### Calculated formation energy and density of states near the Fermi level of crystals that contain nitrogen

This table records the formation energy and density of states near the Fermi level calculated for 16 crystals that contain nitrogen. VASP was used with r2SCAN throughout.

| crystal | formation energy (eV/atom) | DOS within 0.2 eV of the Fermi level (states/eV per atom) |
|---|---|---|
| Zr2HfCN2 (P-3m1) | -1.7384 | 0.27 |
| NaN3 (I4/mcm) | 1.2284 | 1.63 |
| Al3Ga2AsN4 (Imm2) | -0.8430 | 0.10 |
| TaNb2N3 (P-3m1) | -1.1018 | 0.43 |
| In2SbN (P-4m2) | 0.1709 | 0.41 |
| YSc3N (Pm-3m) | -0.5839 | 1.73 |
| GaIn3Sb3N (Amm2) | -0.0201 | 0.20 |
| ZrTiCN (R3m) | -1.5094 | 0.29 |
| TiNbCN (R3m) | -1.2715 | 0.34 |
| In4Sb2PN (R3m) | 0.0186 | 0.13 |
| Al2GaSb2N (P3m1) | 0.0309 | 0.19 |
| W4MoN5 (P-6m2) | -0.2295 | 0.52 |
| V3GeN (Cmcm) | -0.8127 | 0.70 |
| Ga2AsN (R3m) | -0.1767 | 0.11 |
| Ba3NaN (P6_3/mmc) | -0.4119 | 0.67 |
| Ga2PN (R3m) | -0.3061 | 0.05 |

Of the crystals in the table, NaN3 had the highest formation energy, at 1.2284 eV/atom, and Zr2HfCN2 the lowest, at -1.7384 eV/atom. No clear relation between the formation energy and the density of states near the Fermi level was seen in this table.